For 10 crystals that contain silicon, the effective electron mass, minimum direct gap and effective hole mass were calculated with LDA using FLEUR, and the results are collected below. The crystal structures were relaxed with PBE before these calculations.

```json
[
  {"crystal": "TiSiO4", "structure": "P-42_1m", "electron mass (mₑ)": 1.954, "minimum direct gap (eV)": 1.48, "hole mass (mₑ)": 1.867},
  {"crystal": "SiO2", "structure": "rutile", "electron mass (mₑ)": 0.435, "minimum direct gap (eV)": 5.08, "hole mass (mₑ)": 1.253},
  {"crystal": "HfSiC2", "structure": "P3m1", "electron mass (mₑ)": 0.586, "minimum direct gap (eV)": 0.89, "hole mass (mₑ)": 0.804},
  {"crystal": "SiGe5N8", "structure": "R-3m", "electron mass (mₑ)": 0.412, "minimum direct gap (eV)": 1.96, "hole mass (mₑ)": 0.761},
  {"crystal": "Si5SnC6", "structure": "P31m", "electron mass (mₑ)": 0.395, "minimum direct gap (eV)": 2.37, "hole mass (mₑ)": 0.664},
  {"crystal": "SiC", "structure": "P6_3mc", "electron mass (mₑ)": 0.360, "minimum direct gap (eV)": 3.28, "hole mass (mₑ)": 0.621},
  {"crystal": "SiSnC2", "structure": "P6_3mc", "electron mass (mₑ)": 0.318, "minimum direct gap (eV)": 2.12, "hole mass (mₑ)": 0.483},
  {"crystal": "SiC7", "structure": "P-43m", "electron mass (mₑ)": 0.426, "minimum direct gap (eV)": 2.83, "hole mass (mₑ)": 0.419},
  {"crystal": "GeSiC2", "structure": "P-4m2", "electron mass (mₑ)": 0.308, "minimum direct gap (eV)": 1.82, "hole mass (mₑ)": 0.411},
  {"crystal": "BeCdSi2P4", "structure": "I-4", "electron mass (mₑ)": 0.343, "minimum direct gap (eV)": 1.36, "hole mass (mₑ)": 0.298}
]
```

The minimum direct gap ranges from 0.89 eV for HfSiC2 up to 5.08 eV for SiO2. Sorting the crystals by effective hole mass does not bring any clear order into the minimum direct gap.